**Films that contain silicon and their computed band gap and ionisation energy**

Here is what I got for 11 films that contain silicon. The table lists their band gap and ionisation energy, all calculated with PBE in CP2K. For the structures I used r2SCAN relaxations done in advance, with a different method from the one used here.

| crystal | crystal structure | film | band gap (eV) | ionisation energy (eV) |
|---|---|---|---|---|
| SiGe(10-10) | P6_3mc | 10.2 Å, H-capped | 0.79 | 4.410 |
| SiSn(10-10) | wurtzite | 7.3 Å, H-capped | 1.09 | 4.662 |
| Si2Ge3Sn(100) | I-4m2 | 4.1 Å, H-capped | 1.47 | 4.702 |
| Si3Ge2Sn(11-20) | P3m1 | 6.0 Å, H-capped | 1.49 | 4.738 |
| Si5Ge(100) | Imm2 | 5.8 Å, H-capped | 1.61 | 4.819 |
| Si2GeSn(11-20) | P3m1 | 6.2 Å, H-capped | 2.06 | 4.888 |
| TiSiO4(100) | C2/m | 4.4 Å | 1.60 | 5.996 |
| Al2Si2O7(001) | C2/c | 4.4 Å | 3.73 | 6.100 |
| NbSi2BiO8(100) | I-4m2 | 10.2 Å | 1.74 | 6.619 |
| HfSiO4(100) | P-42_1m | 4.5 Å | 5.17 | 8.107 |
| SiO2(110) | C222_1 | 4.4 Å | 5.55 | 8.339 |

The band gap and the ionisation energy follow each other fairly well: a larger band gap mostly means a higher ionisation energy, with some exceptions. It doesn't hold for every pair. For Si5Ge(100) I get a band gap of 1.61 eV and an ionisation energy of 4.819 eV, for TiSiO4(100) a band gap of 1.60 eV and an ionisation energy of 5.996 eV, so Si5Ge(100) has the larger band gap but its ionisation energy is lower. The mean band gap is 3.56 eV among the 5 crystals that contain oxygen, against 1.42 eV among those that don't.